# Calculated lattice parameter a and formation energy of crystals of space group P321

This table gives calculated lattice parameter a and formation energy for 11 crystals of space group P321. The calculations used SevenNet-l3i5 and were run in SevenNet. Values of the mean atomic mass come from the chemical formula alone and are not outputs of the calculations.

```
crystal	a (Å)	mean atomic mass (u)	formation energy (eV/atom)
SnSiO4	5.339	35.13	-2.0068
Si3SnC2	5.956	37.83	0.3310
LiCu2F6	5.053	27.56	-1.7979
Si3Sn2C	6.726	55.61	0.2998
LiAu2F6	5.461	57.21	-1.3658
Zr3Hf3O2	5.635	105.14	-1.3759
Si3GeO8	5.130	23.74	-2.4876
SiGeO4	5.166	27.45	-2.1867
Mg4Ta2O9	5.267	40.21	-2.7110
SiCO4	4.450	17.35	-1.6238
TaNbN2	5.259	75.47	-1.1354
```

As a rule, though with some exceptions, the mean atomic mass is higher for crystals whose lattice parameter a is larger. Compared with TaNbN2, Si3SnC2 has a larger lattice parameter a (5.956 Å versus 5.259 Å) but a lower mean atomic mass (37.83 u versus 75.47 u), contrary to the general pattern. A further exception is Si3Sn2C, whose lattice parameter a of 6.726 Å is larger than the 5.635 Å of Zr3Hf3O2, yet whose mean atomic mass of 55.61 u is lower than that of Zr3Hf3O2 (105.14 u). Values of the lattice parameter a extend from 6.726 Å in the case of Si3Sn2C to 4.450 Å in the case of SiCO4. The 3 crystals that contain tin have a mean lattice parameter a of 6.007 Å, compared with 5.178 Å for the rest. Although the lattice parameter a of SnSiO4 (5.339 Å) is close to that of TaNbN2 (5.259 Å), the two crystals differ markedly in mean atomic mass, with 35.13 u and 75.47 u.